Calculated minimum direct gap, electron affinity and ionisation energy of films with (10-10) faces

I calculated the minimum direct gap, electron affinity and ionisation energy for 7 films with (10-10) faces with r2SCAN, using the unnamed plane-wave code, and list the results below.

```
crystal,crystal structure,film,minimum direct gap (eV),electron affinity (eV),ionisation energy (eV)
CsCaBr3(10-10),P6_3/mmc,6.7 Å,5.065,1.364,6.43
BaNaP(10-10),P-62m,6.8 Å,0.825,1.781,2.58
SiC(10-10),wurtzite,"21.4 Å, H-capped",3.306,2.284,5.09
Ge(10-10),P6_3/mmc,"6.9 Å, H-capped",1.307,3.380,4.63
Ga2InP3(10-10),P6_3mc,6.8 Å,1.486,3.837,5.32
CdSe(10-10),wurtzite,11.4 Å,1.568,4.389,5.96
MgZn3Cd2O6(10-10),P31m,15.3 Å,1.375,4.449,5.82
```

- Of all entries, CsCaBr3(10-10) shows the largest minimum direct gap (5.065 eV) and BaNaP(10-10) the smallest (0.825 eV).
- On the whole, the minimum direct gap rises with the ionisation energy, though not for every pair.
- MgZn3Cd2O6(10-10) and SiC(10-10) go against this: MgZn3Cd2O6(10-10) has the higher ionisation energy of the two (5.82 eV against 5.09 eV), yet its minimum direct gap is smaller (1.375 eV against 3.306 eV).